### Comparison of crystals of space group P3_121 by lattice parameter a and minimum direct gap

This entry collects 11 crystals of space group P3_121. For each one, the lattice parameter a and minimum direct gap were calculated with r2SCAN, and the runs were done in VASP.

| crystal | a (Å) | minimum direct gap (eV) |
|---|---|---|
| GeSe2 | 6.184 | 1.558 |
| B2Se3 | 5.826 | 2.059 |
| GeS2 | 5.876 | 2.348 |
| SnO2 | 5.263 | 2.358 |
| InSbO4 | 5.236 | 2.361 |
| InNO4 | 4.354 | 2.790 |
| GeO2 | 4.995 | 4.149 |
| BeBr2 | 6.139 | 5.880 |
| SiO2 | 4.925 | 6.877 |
| CO2 | 4.026 | 7.100 |
| BeF2 | 4.670 | 9.559 |

The lattice parameter a spans a range from 4.026 Å for CO2 up to 6.184 Å for GeSe2, which mark the smallest and largest values in the set. By and large, the minimum direct gap and the lattice parameter a move in opposite directions here: where the minimum direct gap is larger, the lattice parameter a is usually smaller. The trend does not hold for BeBr2 compared with SnO2. Although BeBr2 has the larger minimum direct gap, 5.880 eV against 2.358 eV, its lattice parameter a of 6.139 Å is larger than the 5.263 Å of SnO2. SiO2 is another exception. Its minimum direct gap is larger than that of InNO4 (6.877 eV against 2.790 eV), yet its lattice parameter a, at 4.925 Å, is larger than the 4.354 Å of InNO4. If you separate out the 6 crystals that contain oxygen, their mean lattice parameter a comes to 4.800 Å. The remaining crystals have a mean of 5.739 Å.